For 13 crystals that contain titanium, the table gives the mean nearest-neighbour distance, density and formation energy. The values come from calculations with PET-MAD-S 1.6, carried out in UPET.

<table>
<tr><th>crystal</th><th>structure</th><th>mean nearest-neighbour distance (Å)</th><th>density (g/cm³)</th><th>formation energy (eV/atom)</th></tr>
<tr><td>Ti4C3</td><td>Cmmm</td><td>2.118</td><td>4.6</td><td>−0.981</td></tr>
<tr><td>HfTi4N5</td><td>Immm</td><td>2.124</td><td>7.3</td><td>−1.966</td></tr>
<tr><td>Ti4Nb2C3N3</td><td>Pm</td><td>2.148</td><td>6.1</td><td>−1.327</td></tr>
<tr><td>Ti3Mo3C2N4</td><td>P-3m1</td><td>2.172</td><td>6.9</td><td>−0.737</td></tr>
<tr><td>ZrHf4TiN4</td><td>Pm</td><td>2.241</td><td>11.1</td><td>−1.574</td></tr>
<tr><td>Ti4Mo2CN</td><td>P-3m1</td><td>2.284</td><td>6.4</td><td>−0.722</td></tr>
<tr><td>HfTiPt2S8</td><td>C2/m</td><td>2.427</td><td>5.8</td><td>−0.989</td></tr>
<tr><td>TiAg4Se2S2</td><td>P-42_1m</td><td>2.459</td><td>5.5</td><td>−0.534</td></tr>
<tr><td>Ti3TaSi4</td><td>Pm</td><td>2.469</td><td>6.1</td><td>−0.738</td></tr>
<tr><td>TiNbV2Si4</td><td>Pmmm</td><td>2.512</td><td>5.3</td><td>−0.337</td></tr>
<tr><td>Ti2NbAl10W3</td><td>P4mm</td><td>2.711</td><td>6.8</td><td>−0.247</td></tr>
<tr><td>HfTi</td><td>Pmm2</td><td>2.829</td><td>9.5</td><td>0.008</td></tr>
<tr><td>TiTa</td><td>P3m1</td><td>2.912</td><td>10.6</td><td>0.134</td></tr>
</table>

On the whole, the crystals with the larger mean nearest-neighbour distance are also those with the higher formation energy. Compare ZrHf4TiN4 with Ti4C3. The mean nearest-neighbour distance is 2.241 Å for ZrHf4TiN4 and 2.118 Å for Ti4C3. The formation energy, however, is −1.574 eV/atom for ZrHf4TiN4 and −0.981 eV/atom for Ti4C3, so it is lower for ZrHf4TiN4. Similar mean nearest-neighbour distances need not mean similar formation energies. For Ti4C3 and HfTi4N5 the mean nearest-neighbour distance is 2.118 Å and 2.124 Å, while the formation energy is −0.981 eV/atom and −1.966 eV/atom. Calculations of this kind do not show whether all of these crystals can be made. Some of them exist only on paper.